**Calculated maximum shift of a host atom and maximum gap near the Fermi level of nitrogen vacancies**

The table lists the maximum shift of a host atom and maximum gap near the Fermi level of 18 nitrogen vacancies, calculated with PBE in Quantum ESPRESSO.

| crystal | crystal structure | defect | max. shift of a host atom (Å) | max. gap near the Fermi level (eV) |
|---|---|---|---|---|
| In2PN | R3m | N vacancy (site 2 of 2), cell of 31 atoms | 0.23 | 0.2 |
| Si3N4 | P31c | N vacancy (site 1 of 4), cell of 27 atoms | 0.19 | 1.5 |
| YSc2N3 | C2/m | N vacancy (site 3 of 4), cell of 23 atoms | 0.12 | 0.3 |
| TaNO | P2_1/c | N vacancy, cell of 23 atoms | 0.10 | 1.0 |
| YSc2InN4 | I-4m2 | N vacancy (next to 1 In, 3 Sc and 2 Y), cell of 31 atoms | 0.19 | 0.4 |
| InAlN2 | R3m | N vacancy (next to 3 Al and 1 In), cell of 27 atoms | 0.34 | 1.6 |
| ScInN2 | R-3m | N vacancy, +2% biaxial strain in the (0001) plane, cell of 27 atoms | 0.15 | 1.4 |
| AlIn5N6 | P3m1 | N vacancy (site 4 of 6), cell of 35 atoms | 0.19 | 0.3 |
| Si2Ge3SnN8 | Pm | N vacancy (site 8 of 8), cell of 27 atoms | 0.19 | 1.2 |
| BN | I-4m2 | N vacancy, −2% biaxial strain in the (001) plane, cell of 31 atoms | 0.12 | 2.8 |
| Zr3Ge3N8 | R3 | N vacancy (next to 1 Ge and 2 Zr), cell of 27 atoms | 0.29 | 1.0 |
| YSc2In2N5 | R3m | N vacancy (next to 6 Sc), cell of 29 atoms | 0.13 | 0.6 |
| AlN | zinc blende | N vacancy, cell of 53 atoms | 0.01 | 2.6 |
| Sc2InN3 | P-3m1 | N vacancy (site 2 of 4), cell of 35 atoms | 0.06 | 0.3 |
| Ga5InN6 | P3m1 | N vacancy (site 5 of 6), cell of 35 atoms | 0.26 | 0.8 |
| Al5GaIn2N8 | P3m1 | N vacancy (site 7 of 8), cell of 47 atoms | 0.08 | 1.1 |
| AlGaIn2N4 | P3m1 | N vacancy (next to 3 Al and 1 Ga), cell of 31 atoms | 0.18 | 0.9 |
| AlBN2 | R3m | N vacancy (site 1 of 4), cell of 31 atoms | 0.08 | 1.6 |

In this table, the maximum gap near the Fermi level and the maximum shift of a host atom are not related in any clear way. The maximum shift of a host atom ranges from 0.01 Å for the N vacancy in AlN to 0.34 Å for the N vacancy in InAlN2.